### Longitudinal speed of sound, maximum zone-centre phonon frequency without LO shift and Debye temperature calculated for crystals that contain tungsten

The longitudinal speed of sound, maximum zone-centre phonon frequency without LO shift and Debye temperature of 12 crystals that contain tungsten are listed in the table below. All values were calculated at the PET-OMat-S level with UPET.

| crystal | longitudinal speed of sound (km/s) | max. phonon at Γ, no LO shift (cm⁻¹) | elastic Debye temperature (K) |
|---|---|---|---|
| Ta2WCN2 (Pm) | 6.10 | 724.27 | 497.1 |
| HfWN2 (P-3m1) | 6.12 | 508.97 | 521.6 |
| CuIrWMo (Pmm2) | 5.03 | 234.71 | 344.5 |
| CrWMoC2 (R3m) | 5.94 | 619.97 | 407.3 |
| TiNi3Ir3W (Pmm2) | 5.26 | 241.86 | 400.1 |
| NbVW2Si5 (Cm) | 6.33 | 401.85 | 490.9 |
| TaNbW2 (F-43m) | 4.55 | 223.94 | 272.6 |
| CoW4P (P4/mcc) | 5.05 | 400.61 | 342.5 |
| ZrWO5 (Pm) | 5.51 | 848.36 | 424.8 |
| WMoC (R3m) | 5.75 | 611.84 | 417.8 |
| TaWMo2P4 (Pmm2) | 6.42 | 431.37 | 505.6 |
| TaWCN (Pmm2) | 6.78 | 689.71 | 604.0 |

The lowest longitudinal speed of sound is obtained for TaNbW2, with 4.55 km/s, and the highest for TaWCN, with 6.78 km/s. Crystals with a higher Debye temperature tend to have a higher longitudinal speed of sound as well. Contrary to this tendency, ZrWO5 has a higher Debye temperature than CrWMoC2 (424.8 K against 407.3 K), while its longitudinal speed of sound is lower (5.51 km/s against 5.94 km/s). The 3 crystals that contain nitrogen have a mean longitudinal speed of sound of 6.33 km/s, compared with 5.54 km/s for the others.